Crystals of space group Fm-3m that contain oxygen: calculated lattice parameter a and effective electron mass

The following values of lattice parameter a and effective electron mass were obtained from revTPSS calculations in VASP 6.6.1 for 14 crystals of space group Fm-3m that contain oxygen.

| crystal | a (Å) | electron mass (mₑ) |
|---|---|---|
| SrCaSn2O6 | 8.12 | 0.2 |
| Sr2ZnTeO6 | 7.98 | 0.2 |
| K2NbBiO6 | 8.25 | 0.2 |
| Na2NbBiO6 | 8.16 | 0.3 |
| Li2NbBiO6 | 8.12 | 0.3 |
| Mg2NbAlO6 | 7.63 | 0.3 |
| Ba2ZrPbO6 | 8.52 | 0.4 |
| Rb2TaNbO6 | 8.10 | 0.4 |
| Cs2TaNbO6 | 8.25 | 0.4 |
| Li2TaNbO6 | 7.94 | 0.4 |
| Na2TaNbO6 | 7.93 | 0.4 |
| CaMoPb2O6 | 8.31 | 0.7 |
| Ca2NbAlO6 | 7.73 | 0.8 |
| Sr2CdWO6 | 8.27 | 2.0 |

Knowing the lattice parameter a of a crystal in this table gives no clear indication of its effective electron mass. Among the crystals listed, 9 contain niobium. Their mean lattice parameter a is 8.01 Å, compared with 8.24 Å for the rest. Not all of the crystals considered here are necessarily accessible, since calculations of this kind do not decide that, and some exist only on paper.